# Crystals of space group Cm that contain selenium and their calculated formation energy and band gap

Calculations with PBEsol in VASP 6.6.1 yielded the formation energy and band gap of 10 crystals of space group Cm that contain selenium, which are listed below. The mean atomic mass listed in the table follows from the composition and requires no calculation.

| crystal | formation energy (eV/atom) | band gap (eV) | mean atomic mass (u) |
|---|---|---|---|
| Sn2Pb4TeSe2S3 | -0.469 | 0.25 | 121 |
| SbAs3Te5Se | -0.054 | 0.21 | 106 |
| Zn3PbTe2Se2 | -0.388 | 0.77 | 102 |
| GeSnTeSe | -0.241 | 0.00 | 99 |
| Ta3VSe10 | -0.272 | 0.00 | 99 |
| Ge2Sb2Se5 | -0.219 | 0.00 | 87 |
| Na3AgSb4Se7S | -0.513 | 0.20 | 78 |
| Cu4HgSe2S3 | -0.145 | 0.00 | 71 |
| Zn4Se3S | -0.691 | 1.38 | 66 |
| Zn4CdSeS4 | -0.737 | 1.52 | 58 |

Averaged over the 3 crystals that contain zinc, the band gap is 1.22 eV, and over the others 0.09 eV. As a rule, though not without exceptions, crystals whose formation energy is higher have a smaller band gap. Not all crystals follow this pattern. The formation energy is higher for SbAs3Te5Se (-0.054 eV/atom) than for Ta3VSe10 (-0.272 eV/atom), whereas the band gap of SbAs3Te5Se (0.21 eV) is larger than that of Ta3VSe10 (0.00 eV).